### Density and volume per atom across crystals that contain cobalt

This table brings together 11 crystals that contain cobalt and reports their density and volume per atom, which we compute with PET-MAD-S 1.6 in UPET 0.3.1. The mean atomic mass in the table follows from the formula and not from the calculations.

\begin{tabular}{lrrr}
\hline
crystal & density (g/cm³) & mean atomic mass (u) & volume per atom (Å³) \\
\hline
V2CoNiSi8 (R3m) & 4.4 & 37 & 13.815 \\
CoNi2S4 (spinel) & 5.0 & 44 & 14.463 \\
Co3NiSi8 (C2/m) & 5.1 & 38 & 12.546 \\
VCoSe4 (Cmmm) & 6.2 & 71 & 19.113 \\
VCoB2 (I-4m2) & 6.6 & 33 & 8.261 \\
Ti3Co3SiGe2 (P-6) & 6.9 & 55 & 13.256 \\
GaCo (CsCl type) & 9.3 & 64 & 11.435 \\
TiTaNb2Co4 (Amm2) & 9.9 & 81 & 13.644 \\
CoAuSn2 (P3m1) & 10.5 & 123 & 19.475 \\
TaCo6W (P-6m2) & 13.1 & 90 & 11.415 \\
CoPtW2P2 (Pmn2\_1) & 14.3 & 114 & 13.258 \\
\hline
\end{tabular}

At the top of the range in density stands CoPtW2P2 with 14.3 g/cm³. At the bottom stands V2CoNiSi8 with 4.4 g/cm³. A higher mean atomic mass usually goes with a higher density, although the trend is not strict.

One exception involves CoNi2S4 and VCoB2. Although CoNi2S4 has the higher mean atomic mass, with 44 u against 33 u, its density of 5.0 g/cm³ is lower than that of VCoB2, 6.6 g/cm³. Although its atoms are heavier, CoNi2S4 is less dense than VCoB2. The reason is the volume per atom, which is 14.463 Å³ for CoNi2S4 and 8.261 Å³ for VCoB2. Averaged over the 3 crystals that contain nickel, the density comes to 4.8 g/cm³, compared with 9.6 g/cm³ for the rest. Calculations like these do not establish that every crystal here can be made. Several exist only on paper.